# Calculated effective electron mass, minimum direct gap and density of crystals of three elements

Calculated values of the effective electron mass, minimum direct gap and density are presented for 11 crystals of three elements. The calculations were carried out with VASP 6.6.1 at the r2SCAN level.

| crystal | structure | electron mass (mₑ) | minimum direct gap (eV) | density (g/cm³) |
|---|---|---|---|---|
| Mg3AsP | Cmme | 0.295 | 1.022 | 2.7 |
| Na3InF6 | Fm-3m | 0.583 | 5.769 | 3.3 |
| CaSiAs2 | I-42d | 0.463 | 1.779 | 3.7 |
| MgGeN2 | Pna2_1 | 0.260 | 3.325 | 4.4 |
| Si3GeO8 | C2/m | 0.469 | 4.823 | 4.8 |
| Ag2ICl | P3m1 | 0.269 | 1.368 | 5.1 |
| Ga5As4P | Imm2 | 0.066 | 1.177 | 5.1 |
| SrZn2N2 | P-3m1 | 0.126 | 0.937 | 6.1 |
| LaAuS2 | Pnnm | 0.389 | 1.950 | 6.5 |
| SrHfO3 | P6_3/mmc | 0.577 | 4.277 | 7.2 |
| LaLuO3 | C2/m | 1.245 | 4.426 | 8.2 |

- The data provide no clear evidence of a correlation between the density and the effective electron mass.
- Among the 3 crystals that contain oxygen, the mean density is 6.7 g/cm³. The remaining crystals have a mean of 4.6 g/cm³.
- The highest density in the table belongs to LaLuO3 (8.2 g/cm³), and the lowest to Mg3AsP (2.7 g/cm³).